**Project table of crystals of space group Pmn2_1 with minimum optical phonon frequency, mean nearest-neighbour distance and maximum zone-centre phonon frequency without LO shift**

For this entry we calculated the minimum optical phonon frequency, mean nearest-neighbour distance and maximum zone-centre phonon frequency without LO shift of 16 crystals of space group Pmn2_1, using PET-MAD-S 1.6 as implemented in UPET 0.3.1.

| crystal | min. optical phonon at Γ (cm⁻¹) | mean nearest-neighbour distance (Å) | max. phonon at Γ, no LO shift (cm⁻¹) |
|---|---|---|---|
| HfMoO5 | -125.29 | 1.8765 | 959.6 |
| InCuAu2Sn4 | -29.36 | 2.7459 | 193.9 |
| Li2AlAuN2 | 19.57 | 2.0199 | 782.4 |
| Cd2SeS | 38.63 | 2.5722 | 273.8 |
| CuInS2 | 50.70 | 2.3473 | 355.0 |
| Zr2SiPb | 54.74 | 2.7431 | 343.8 |
| GeSn2C | 56.51 | 2.3037 | 557.8 |
| PdPtSi2 | 60.42 | 2.4304 | 389.2 |
| Zn2SeS | 68.36 | 2.3628 | 312.2 |
| Mg2SeS | 69.04 | 2.4819 | 348.1 |
| MgAl2InSi2 | 71.36 | 2.6570 | 355.8 |
| Sr2Ca2SiGe | 76.13 | 3.1155 | 237.8 |
| TaPtSi2 | 81.96 | 2.5459 | 377.9 |
| LaTiSi2 | 89.56 | 2.6366 | 341.4 |
| ZrIrSi2 | 97.57 | 2.5486 | 401.1 |
| Zr2SiGe | 117.05 | 2.6339 | 329.1 |

Where the mean nearest-neighbour distance is larger, the maximum zone-centre phonon frequency without LO shift is usually lower. An exception to watch for is MgAl2InSi2. Its mean nearest-neighbour distance of 2.6570 Å is above the 2.3628 Å of Zn2SeS, and still its maximum zone-centre phonon frequency without LO shift (355.8 cm⁻¹) is higher than that of Zn2SeS (312.2 cm⁻¹). Another case is Zr2SiPb against Cd2SeS. With 2.7431 Å, Zr2SiPb has a larger mean nearest-neighbour distance than Cd2SeS with 2.5722 Å, and still the maximum zone-centre phonon frequency without LO shift of Zr2SiPb, 343.8 cm⁻¹, is higher than that of Cd2SeS, 273.8 cm⁻¹.

Read the minus signs in the frequency column as imaginary frequencies. A structure that shows one is not stable in this form, however reasonable it looks otherwise.